Here we turn to 17 films with (11-20) faces. Their ionisation energy and minimum direct gap, as calculated with PBEsol in ABINIT, are listed in the table that follows.

| crystal | crystal structure | film | ionisation energy (eV) | minimum direct gap (eV) |
|---|---|---|---|---|
| In2CS(11-20) | P3m1 | 5.7 Å | 4.8 | 0.226 |
| Ga5As3P2(11-20) | R3m | 5.9 Å | 5.2 | 0.478 |
| Ga3As2P(11-20) | P3m1 | 5.9 Å | 5.1 | 0.567 |
| RbTiPBr2(11-20) | P-6m2 | 4.2 Å | 3.5 | 0.611 |
| K4HgP2(11-20) | R-3m | 5.6 Å | 2.1 | 0.631 |
| GeS(11-20) | R3m | 5.6 Å | 4.7 | 0.811 |
| Li2NbBiO6(11-20) | R-3 | 10.4 Å | 7.2 | 0.965 |
| Li3N(11-20) | P6/mmm | 12.6 Å | 3.7 | 1.080 |
| CdHgS2(11-20) | R3m | 8.3 Å | 5.8 | 1.112 |
| Hg2SeS(11-20) | P3m1 | 6.4 Å | 5.7 | 1.245 |
| GaInSb2(11-20) | P3m1 | 4.4 Å | 5.1 | 1.261 |
| Sc2TeSeO(11-20) | R3m | 3.7 Å | 5.6 | 1.418 |
| AlP(11-20) | wurtzite | 3.9 Å | 6.0 | 2.330 |
| Be4CdSe2S3(11-20) | R3m | 7.2 Å | 6.1 | 2.682 |
| LiAlO2(11-20) | R-3m | 8.4 Å | 5.9 | 3.529 |
| Al2O3(11-20) | R-3 | 7.2 Å | 7.3 | 3.583 |
| CsNbF6(11-20) | R-3 | 4.0 Å | 9.4 | 5.718 |

The table suggests that the minimum direct gap generally follows the ionisation energy: crystals whose ionisation energy is higher mostly have a minimum direct gap that is larger too. The tendency does not hold for Ga5As3P2(11-20) and Li3N(11-20). With a higher ionisation energy (5.2 eV against 3.7 eV), Ga5As3P2(11-20) still has a smaller minimum direct gap (0.478 eV against 1.080 eV). In the table, CsNbF6(11-20) has the largest minimum direct gap and In2CS(11-20) the smallest, with values of 5.718 eV and 0.226 eV respectively.